We calculated the band gaps of 11 crystals that contain oxygen with MS2, using VASP. The results are collected in the table. Structural relaxation was done beforehand, with PBEsol. Mind that the mean atomic mass is not calculated here. It is fixed by the chemical formula.

<table>
<tr><th>crystal</th><th>structure</th><th>mean atomic mass (u)</th><th>band gap (eV)</th></tr>
<tr><td>CaCO3</td><td>R-3c</td><td>20.0</td><td>5.6</td></tr>
<tr><td>ScAlO3</td><td>I4/mcm</td><td>24.0</td><td>3.1</td></tr>
<tr><td>NiO</td><td>R-3m</td><td>37.3</td><td>2.3</td></tr>
<tr><td>ZnO</td><td>rock salt</td><td>40.7</td><td>0.9</td></tr>
<tr><td>KH2Br3O</td><td>Pc</td><td>42.4</td><td>2.9</td></tr>
<tr><td>LaMg2TaO6</td><td>R-3</td><td>46.4</td><td>4.5</td></tr>
<tr><td>La2VNiO6</td><td>P4/mmm</td><td>48.3</td><td>0.0</td></tr>
<tr><td>Zr2HfO6</td><td>Immm</td><td>50.8</td><td>3.8</td></tr>
<tr><td>SbO2</td><td>rutile</td><td>51.3</td><td>0.0</td></tr>
<tr><td>ZrHf2TiO8</td><td>Pm</td><td>52.0</td><td>3.5</td></tr>
<tr><td>MgTa2O6</td><td>P4_2/mnm</td><td>53.6</td><td>3.1</td></tr>
</table>

We see no clear connection between the mean atomic mass and the band gap of these crystals. Compare SbO2 and ZrHf2TiO8. Their mean atomic mass is close (51.3 u against 52.0 u), their band gap is not (0.0 eV against 3.5 eV).